**Films with (100) faces: mean nearest-neighbour distance and electron affinity**

The following table gives the calculated mean nearest-neighbour distance and electron affinity for each of 14 films with (100) faces. All values were obtained with r2SCAN in the unnamed plane-wave code.

```
crystal	crystal structure	film	mean nearest-neighbour distance (Å)	electron affinity (eV)
SiO2(100)	P4_32_12	5.0 Å	1.621	2.272
CaPdBN(100)	P4/nmm	13.1 Å	1.831	3.180
TaZn2N3(100)	Cmc2_1	9.7 Å	1.931	3.218
SrCaTi2O6(100)	I-42m	5.5 Å	1.948	2.193
BaCu2PbO3(100)	–	13 Å, Pb at the surface	1.971	3.106
Ba2PdO3(100)	Immm	3.9 Å	2.198	0.926
BeAg2SnS4(100)	I-4	8.4 Å	2.213	3.829
CuBiTeO(100)	P4/nmm	4.0 Å	2.259	3.673
Mg2AlAgS4(100)	I-42m	5.7 Å	2.274	4.314
ZnHg2TeS2(100)	Imm2	4.3 Å	2.389	3.764
Ag2SnSeS2(100)	Cmc2_1	18.3 Å	2.445	4.579
ZnCd2Se2S(100)	I-4m2	10.5 Å	2.474	4.114
InAgSe2(100)	P4/nmm	3.9 Å	2.559	4.428
In3SbAsP(100)	Imm2	8.7 Å	2.621	3.992
```

Among these crystals, In3SbAsP(100) has the largest mean nearest-neighbour distance and SiO2(100) the smallest. On the whole, crystals with a larger electron affinity also have a larger mean nearest-neighbour distance. The tendency does not hold in every case. Compare CaPdBN(100) and Ba2PdO3(100): the former has the larger electron affinity (3.180 eV against 0.926 eV), but its mean nearest-neighbour distance is smaller (1.831 Å against 2.198 Å).